### Crystals of four elements: effective electron mass and band gap

In this section I turn to 6 crystals of four elements. Their effective electron mass and band gap, as listed below, come from calculations with MS-PBEl that I carried out in VASP 6.6.1. I did not relax the structures with the method used for the properties but beforehand, with HSE06. Unlike the other columns, the mean atomic mass requires no calculation of the kind described here, since it is fixed by the formula.

\begin{tabular}{lrrrr}
\hline
crystal & structure & electron mass (mₑ) & mean atomic mass (u) & band gap (eV) \\
\hline
La2ScInO6 & R-3 & 3.31 & 53 & 4.7 \\
La2TiInO6 & R-3 & 1.63 & 54 & 0.7 \\
CdHgC2N4 & P-3m1 & 0.97 & 49 & 1.1 \\
Zn4BeTe2Se3 & Imm2 & 0.13 & 76 & 1.5 \\
CdAg2SiTe4 & I-42m & 0.08 & 108 & 0.5 \\
AlGaInSb3 & Cm & 0.03 & 96 & 0.5 \\
\hline
\end{tabular}

On the whole, crystals with a larger band gap also have a larger effective electron mass, although the rule is not without exceptions. I note an exception in Zn4BeTe2Se3 and La2TiInO6. Although Zn4BeTe2Se3 has a larger band gap (1.5 eV) than La2TiInO6 (0.7 eV), its effective electron mass of 0.13 mₑ is smaller than the 1.63 mₑ found for La2TiInO6.